### Table of crystals of space group R3 that contain nitrogen with their mean nearest-neighbour distance and band gap

Here we compare 10 crystals of space group R3 that contain nitrogen by their mean nearest-neighbour distance and band gap. All values come from calculations with PBE in VASP.

| crystal | mean nearest-neighbour distance (Å) | band gap (eV) |
|---|---|---|
| Zr6PC2N | 2.324 | 0.00 |
| Sc3GaIn2N6 | 2.066 | 1.55 |
| AlIn5N6 | 2.061 | 0.19 |
| AlIn2N3 | 2.009 | 0.56 |
| Ga5InN6 | 1.984 | 1.20 |
| Sc3Al2GaN6 | 1.962 | 2.70 |
| Al2InN3 | 1.943 | 1.84 |
| Ge3Sn3N8 | 1.910 | 0.46 |
| Al5GaN6 | 1.906 | 3.60 |
| Zr3Si3N8 | 1.814 | 2.44 |

When we move to crystals whose mean nearest-neighbour distance is larger, the band gap mostly becomes smaller. Compare Sc3GaIn2N6 with Ge3Sn3N8: the mean nearest-neighbour distance is 2.066 Å for Sc3GaIn2N6 and 1.910 Å for Ge3Sn3N8, while the band gap is 1.55 eV and 0.46 eV. So the crystal with the larger mean nearest-neighbour distance here has the larger band gap. Ge3Sn3N8 and Al5GaN6 have nearly the same mean nearest-neighbour distance (1.910 Å and 1.906 Å) but clearly different band gaps (0.46 eV and 3.60 eV). Measured band gaps are usually larger than those that PBE gives. Some of these crystals exist only on paper, and calculations like these cannot show whether all of them can be made.